## Calculated effective electron mass, band gap, Poisson's ratio and elastic constant C13 of crystals that contain lead

The table below lists the effective electron mass, band gap, Poisson's ratio and elastic constant C13 of 6 crystals that contain lead, calculated with GFN1-xTB in tblite.

```
crystal    structure  electron mass (mₑ)  band gap (eV)  Poisson's ratio  C13 (GPa)
Si5PbN8          I-4                 0.9           2.32             0.30     134.23
Si4PbC5          I-4                 0.4           2.24             0.24     131.10
Si4GePbN8        I-4                 0.9           2.22             0.29     118.69
Si5PbN8         R-3m                 0.3           1.76             0.20     106.41
Si2PbN4        I-42d                 0.6           1.28             0.29     104.21
Ge5PbC6         P3m1                 0.4           1.85             0.24      69.09
```

By and large, Poisson's ratio increases along with effective electron mass across these crystals. The highest Poisson's ratio in the table belongs to Si5PbN8 (I-4) (0.30), the lowest to Si5PbN8 (R-3m) (0.20).